The following table holds the maximum zone-centre phonon frequency without LO shift, mean nearest-neighbour distance and band gap of 8 crystals of space group Pmn2_1. All values come from calculations with PBEsol in GPAW.

```
crystal  max. phonon at Γ, no LO shift (cm⁻¹)  mean nearest-neighbour distance (Å)  band gap (eV)
InAlSb2                                 305.8                                2.692          0.489
RuTeSe                                  264.8                                2.498          0.487
MgZnSe2                                 296.0                                2.472          1.825
Mo2AsP                                  398.5                                2.469          0.000
ScAlAsP                                 407.3                                2.436          0.000
LiGaSeS                                 386.4                                2.345          0.705
LiGaS2                                  442.0                                2.261          1.442
FeSeS                                   413.5                                2.251          0.551
```

The maximum zone-centre phonon frequency without LO shift spans from 264.8 cm⁻¹ for RuTeSe to 442.0 cm⁻¹ for LiGaS2. In most cases a larger mean nearest-neighbour distance comes with a lower maximum zone-centre phonon frequency without LO shift. A case that does not fit is the comparison of InAlSb2 (mean nearest-neighbour distance 2.692 Å, maximum zone-centre phonon frequency without LO shift 305.8 cm⁻¹) with RuTeSe (mean nearest-neighbour distance 2.498 Å, maximum zone-centre phonon frequency without LO shift 264.8 cm⁻¹), where the larger mean nearest-neighbour distance is accompanied by a higher maximum zone-centre phonon frequency without LO shift.